# Mean nearest-neighbour distance and surface energy calculated for films with (001) faces

In this example, 16 films with (001) faces are compared. Their mean nearest-neighbour distance and surface energy were calculated with LDA, using GPAW.

\begin{tabular}{lrrrr}
\hline
crystal & crystal structure & film & mean nearest-neighbour distance (Å) & surface energy (J/m²) \\
\hline
SnSe(001) & rock salt & 17.8 Å & 2.79 & 0.302 \\
NaF(001) & rock salt & 11.3 Å & 2.25 & 0.393 \\
AuSn2(001) & I4/mmm & 12.9 Å & 2.95 & 0.394 \\
CuS2(001) & Pa-3 & 5.7 Å & 2.14 & 0.435 \\
Si(001) & I4\_1/amd & 7.9 Å & 2.42 & 1.125 \\
HfWO4(001) & P2\_1/c & 7.7 Å & 1.91 & 1.515 \\
NbSi2(001) & I4/mmm & 8.2 Å & 2.52 & 2.005 \\
SiO2(001) & P4\_12\_12 & 5.2 Å & 1.57 & 2.246 \\
Co2SiGe(001) & P2\_1 & 13.4 Å & 2.27 & 2.371 \\
Be3Cu(001) & C2/m & 6.4 Å & 2.14 & 2.415 \\
Pt(001) & fcc & 15.6 Å & 2.73 & 2.455 \\
AlRu(001) & P2\_13 & 9.5 Å & 2.46 & 2.514 \\
MoSi2(001) & I4/mmm & 15.6 Å & 2.54 & 2.666 \\
Ru(001) & fcc & 3.7 Å & 2.47 & 3.517 \\
CoB(001) & Pnma & 7.7 Å & 1.89 & 3.816 \\
CuW(001) & Cmme & 8.0 Å & 2.48 & 3.958 \\
\hline
\end{tabular}

The lowest surface energy in this set, 0.302 J/m², belongs to SnSe(001), and the highest surface energy, 3.958 J/m², belongs to CuW(001). No clear relation between mean nearest-neighbour distance and surface energy can be seen in this table. Clearly different values of surface energy are obtained for HfWO4(001) (1.515 J/m²) and CoB(001) (3.816 J/m²), even though their mean nearest-neighbour distance is nearly the same (1.91 Å and 1.89 Å).